The table lists the defect formation energy, outward shift of the neighbours, maximum shift of a host atom and density of states near the Fermi level of 10 point defects in crystals that contain titanium, calculated with PBEsol in GPAW.

| crystal | crystal structure | defect | defect formation energy (eV) | mean outward shift of neighbours (Å) | max. shift of a host atom (Å) | DOS within 0.4 eV of the Fermi level (states/eV per atom) |
|---|---|---|---|---|---|---|
| TiTaC | P3m1 | Ti-on-Ta antisite, cell of 27 atoms | 0.0 | 0.00 | 0.018 | 0.76 |
| Ti2NbAl12Mo | Pmmm | Al-on-Ti antisite, cell of 32 atoms | 2.9 | 0.03 | 0.051 | 0.34 |
| TiRu | CsCl type | Ti vacancy, cell of 31 atoms | 4.1 | 0.02 | 0.080 | 0.39 |
| Zr3TiC4 | Pm-3m | Zr vacancy, cell of 31 atoms | 9.4 | 0.07 | 0.087 | 0.26 |
| ZrTi3Si8 | C222 | Si vacancy (site 1 of 3), cell of 23 atoms | 2.9 | −0.02 | 0.103 | 0.51 |
| TiWSi4 | F222 | Si vacancy (next to 9 Si, 3 Ti and 2 W), cell of 35 atoms | 1.7 | −0.04 | 0.162 | 0.34 |
| TiTaSiGe | Pmm2 | Si vacancy (8-fold site), cell of 31 atoms | 2.3 | −0.06 | 0.163 | 0.58 |
| HfTi3Si8 | Amm2 | Ti vacancy (site 2 of 2), cell of 35 atoms | 3.0 | −0.10 | 0.177 | 0.27 |
| Ti6Ga16Ni7 | Fm-3m | Ni vacancy (site 1 of 2), cell of 28 atoms | 0.9 | −0.13 | 0.215 | 0.50 |
| ZrTiGe2 | Pmma | Ge-on-Zr antisite, cell of 32 atoms | 2.2 | −0.02 | 0.309 | 0.59 |

Of all entries, the Ge-on-Zr antisite in ZrTiGe2 gave the largest maximum shift of a host atom (0.309 Å) and the Ti-on-Ta antisite in TiTaC the smallest (0.018 Å). Crystals with a larger maximum shift of a host atom mostly had a smaller outward shift of the neighbours. The Zr vacancy in Zr3TiC4 and the Ti-on-Ta antisite in TiTaC went against this tendency. The Zr vacancy in Zr3TiC4 had the larger maximum shift of a host atom (0.087 Å against 0.018 Å), yet its outward shift of the neighbours (0.07 Å) was larger than that of the Ti-on-Ta antisite in TiTaC (0.00 Å).

All defects were treated as neutral. Defect energies were computed for atoms exchanged with the pure elements.